I calculated the band gap, mean nearest-neighbour distance and density of 9 crystals that contain nitrogen with r2SCAN+rVV10 in VASP, and the table below lists the results. Unlike the other columns, the mean atomic mass needs no calculation, since the formula fixes it.

```
crystal,structure,mean atomic mass (u),band gap (eV),mean nearest-neighbour distance (Å),density (g/cm³)
AlBN2,Cmm2,16.5,2.84,1.5332,2.350
AlBN2,C2/m,16.5,3.45,1.5314,2.504
AlB3P2N2,P3m1,18.7,0.00,1.8374,2.688
Al3B3PN5,P3m1,17.9,0.00,1.7007,3.136
In3B3PN5,P3m1,39.8,0.00,1.7707,5.807
HgSiSbN,P3m1,91.1,0.00,2.0856,7.073
La2WMoN6,Pmm2,64.2,0.00,2.0192,8.043
HfGeN2,R-3m,69.8,0.32,2.2674,9.190
Ta2WCN2,Amm2,97.6,0.00,2.0617,14.271
```

The mean nearest-neighbour distance ranges from 1.5314 Å for AlBN2 (C2/m) to 2.2674 Å for HfGeN2. Where the mean atomic mass is higher, the mean nearest-neighbour distance tends to be larger too, with some exceptions. An exception I find is Ta2WCN2, whose mean atomic mass (97.6 u) is higher than that of HfGeN2 (69.8 u) while its mean nearest-neighbour distance (2.0617 Å) is smaller than that of HfGeN2 (2.2674 Å).

Whether all of these crystals can be made is not something these calculations show. Some of them have only been proposed on paper.